Point defects in crystals that contain iron: maximum atomic spin moment and distance to the site's neighbours

This entry records calculated maximum atomic spin moment and distance to the site's neighbours for 15 point defects in crystals that contain iron. All values were obtained with PBEsol as implemented in VASP.

| crystal | crystal structure | defect | max. spin moment of an atom (μB) | mean distance to neighbours (Å) |
|---|---|---|---|---|
| Fe3NiO4 | Pmmm | 8.33% Ga, +1% biaxial strain in the (001) plane | 3.6 | 2.00 |
| TiFeO3 | R-3 | 25% Mn | 3.6 | 1.94 |
| LiFeO2 | I4_1/amd | Mn-doped, cell of 32 atoms | 3.5 | 1.93 |
| KFeSe2 | C2/c | Cd-doped, cell of 32 atoms | 2.9 | 2.60 |
| Fe5CoNi2Pt2 | Pmm2 | 20% Cu | 2.8 | 2.58 |
| Fe2NiPd | P4/mmm | 12.5% Co | 2.7 | 2.57 |
| FeCo2Si | Heusler | Ru-doped, cell of 32 atoms | 2.7 | 2.50 |
| Fe2CoNi | P4/mmm | 12.5% Au | 2.6 | 2.57 |
| Fe4CoNiPt2 | Amm2 | 25% Ga | 2.5 | 2.56 |
| KFe2As2 | I4/mmm | Mn-doped, cell of 25 atoms | 2.4 | 2.37 |
| FeCoNi | P3m1 | Pt-doped, cell of 27 atoms | 2.4 | 2.53 |
| Fe7Co | Im-3m | Mn-doped, cell of 32 atoms | 2.3 | 2.41 |
| SrLiFeO3 | P2/m | 16.7% F | 2.2 | 1.99 |
| FeCoB2 | Amm2 | 25% Ni, +2% biaxial strain in the (100) plane | 1.0 | 2.15 |
| FeSi | P2_13 | 6.25% P | 0.1 | 2.53 |

Cd-doped KFeSe2 shows the largest distance to the site's neighbours, 2.60 Å, whereas Mn-doped LiFeO2 shows the smallest, 1.93 Å. For these crystals, knowing the distance to the site's neighbours gives little indication of the maximum atomic spin moment. Averaged over the 4 crystals that contain oxygen, the distance to the site's neighbours is 1.96 Å. For the others the average is 2.49 Å.